### Point defects in crystals that contain ruthenium: change in volume per atom and distance to the site's neighbours

The table below lists the calculated change in volume per atom and distance to the site's neighbours of 7 point defects in crystals that contain ruthenium. All values were obtained with PET-OMat-S in UPET 0.3.1.

| crystal | crystal structure | defect | change in volume (%) | mean distance to neighbours (Å) |
|---|---|---|---|---|
| Li2RuSb2 | Cmcm | 12.5% Sn | 0.07 | 3.08 |
| Ti3CoCuRu | P4mm | W-doped, cell of 24 atoms | 0.09 | 2.81 |
| Al2CoRu | I4/mmm | 25% Pt | 0.76 | 2.60 |
| RuO2 | P4_2/mnm | Mo-doped, cell of 24 atoms | 1.39 | 2.00 |
| AlRu | CsCl type | 12.5% As | 2.32 | 2.73 |
| Ru2B3 | P6_3/mmc | 4.17% Ga | 2.70 | 2.05 |
| Al2RuBiO6 | R3 | 12.5% Mn | 2.70 | 2.17 |

The change in volume per atom and the distance to the site's neighbours tend to move in opposite directions: a larger change in volume per atom usually comes with a smaller distance to the site's neighbours. Not every pair follows the rule. For Al2RuBiO6 with 12.5% Mn the change in volume per atom is 2.70 % and for Mo-doped RuO2 it is 1.39 %, yet the distance to the site's neighbours of Al2RuBiO6 with 12.5% Mn (2.17 Å) is larger than that of Mo-doped RuO2 (2.00 Å).